## Calculated electron affinity, band gap and ionisation energy for films with (11-20) faces that contain oxygen

This page collects the calculated electron affinity, band gap and ionisation energy of 7 films with (11-20) faces that contain oxygen, obtained with PBEsol+D3 in SIESTA 5.4.2. The structures were relaxed beforehand with PBE, a different method.

```
crystal,crystal structure,film,electron affinity (eV),band gap (eV),ionisation energy (eV)
AlGaO3(11-20),R3c,7.4 Å,4.97,2.1,7.054
Zn2CdO3(11-20),P3m1,8.4 Å,4.75,1.0,5.719
Zn3CdO4(11-20),P3m1,8.4 Å,4.59,1.1,5.663
Mg2ZnCdO4(11-20),P3m1,8.4 Å,3.94,1.5,5.414
MgZnO2(11-20),R3m,4.9 Å,3.30,2.1,5.388
ZnCdO2(11-20),R3m,3.4 Å,3.65,1.7,5.355
InCuO2(11-20),P6_3/mmc,5.0 Å,4.40,0.3,4.662
```

AlGaO3(11-20) tops the table in electron affinity with 4.97 eV, while MgZnO2(11-20) is at the bottom with 3.30 eV. On the whole, the ionisation energy is higher where the electron affinity is larger. InCuO2(11-20) and MgZnO2(11-20) are an exception. With 4.40 eV against 3.30 eV, InCuO2(11-20) has the larger electron affinity, yet its ionisation energy of 4.662 eV is lower than the 5.388 eV of MgZnO2(11-20).